**Results for crystals of space group P6_3/mmc that contain nitrogen: formation energy, lattice parameter c, density and mean nearest-neighbour distance**

For 7 crystals of space group P6_3/mmc that contain nitrogen, formation energy, lattice parameter c, density and mean nearest-neighbour distance were calculated with OFR2 using VASP. The results are given below.

```
crystal  formation energy (eV/atom)   c (Å)  density (g/cm³)  mean nearest-neighbour distance (Å)
Zr2InN                        -1.25  14.824             7.51                                2.474
Ti2InN                        -1.23  13.965             6.60                                2.306
MgVN2                         -1.19  10.225             4.74                                2.064
Hf2InN                        -1.19  14.689            12.29                                2.439
MgMoN2                        -1.12  10.510             6.41                                2.124
MgWN2                         -1.11  10.554            10.14                                2.131
V2InN                         -0.74  13.207             7.42                                2.223
```

The largest lattice parameter c in the table belongs to Zr2InN (14.824 Å), the smallest to MgVN2 (10.225 Å). The order by lattice parameter c and the order by mean nearest-neighbour distance are identical for all entries. Replacing one element by the next member of its group does not shift the lattice parameter c consistently: Ti2InN 13.965 Å, Zr2InN 14.824 Å, Hf2InN 14.689 Å. Separating the 4 crystals that contain indium from the others gives mean lattice parameters c of 14.171 Å and 10.430 Å, respectively.